This table contains 10 tantalum-doped crystals together with their substitution energy, maximum atomic spin moment and density of states near the Fermi level. None of the values were taken from elsewhere, since I calculated all of them with PBEsol in VASP 6.6.1.

```
crystal     crystal structure                                                               defect  substitution energy (eV)  max. spin moment of an atom (μB)  DOS within 0.4 eV of the Fermi level (states/eV per atom)
VFeRu2                Heusler                                           Ta-doped, cell of 32 atoms                    -0.110                             2.940                                                       0.94
CaIrO3                   Cmcm                                           Ta-doped, cell of 30 atoms                    -6.848                             0.477                                                       0.38
Nb3ReSe8                    –                                    Ta-doped, sheet, cell of 36 atoms                     0.113                             0.004                                                       0.43
HfFe2             cubic Laves                                           Ta-doped, cell of 24 atoms                     0.478                             1.738                                                       0.93
Ba2TiRuO6               Fm-3m                                           Ta-doped, cell of 40 atoms                    -0.065                             1.196                                                       0.32
Co2Mo                I4_1/amd  Ta-doped, −1.2% biaxial strain in the (001) plane, cell of 24 atoms                    -0.769                             0.433                                                       1.57
ScFe2             cubic Laves                                           Ta-doped, cell of 24 atoms                     0.217                             1.643                                                       0.85
TiAl4Ag2Mo             P4/mmm                                           Ta-doped, cell of 32 atoms                     0.386                             0.900                                                       0.67
V3CrO8                   Cmmm                                           Ta-doped, cell of 24 atoms                    -1.669                             2.464                                                       0.37
Ni                        fcc                                           Ta-doped, cell of 27 atoms                    -1.138                             0.563                                                       1.47
```

I found the largest maximum atomic spin moment for Ta-doped VFeRu2, at 2.940 μB, while the smallest belongs to Ta-doped Nb3ReSe8, at 0.004 μB. As far as this table shows, the maximum atomic spin moment does not follow the substitution energy in any obvious way. For the 3 crystals that contain iron, I got a mean maximum atomic spin moment of 2.107 μB, compared with 0.862 μB for all other crystals in the table. All defects I considered are neutral. Their energies refer to atoms exchanged with the pure elements.